For 9 crystals of space group C2/m that contain nitrogen I computed band gaps at the LDA level in SIESTA 5.4.2. The table gives the values. All structures used here had first been relaxed with r2SCAN. The mean atomic mass is not a result of the calculations. It follows directly from the formula. Band gaps calculated with LDA are usually smaller than measured ones. These calculations do not show whether all of these crystals can be made, and some of them exist only on paper.

| crystal | band gap (eV) | mean atomic mass (u) |
|---|---|---|
| ZnH8Br2N4 | 4.3 | 19.29 |
| CaCd2C3N6 | 2.6 | 32.08 |
| YSc2In2N5 | 1.3 | 47.85 |
| Sc2Al2GaN5 | 1.1 | 28.36 |
| Sc3GaN4 | 0.5 | 32.58 |
| HfTi2V3N6 | 0.0 | 42.59 |
| WMo2N3 | 0.0 | 69.63 |
| WMo3N2 | 0.0 | 83.28 |
| HfTiN2 | 0.0 | 63.59 |

On the whole, a larger band gap goes with a lower mean atomic mass in this table. An exception is YSc2In2N5: its band gap (1.3 eV) is larger than that of Sc3GaN4 (0.5 eV), yet its mean atomic mass (47.85 u) is higher than that of Sc3GaN4 (32.58 u).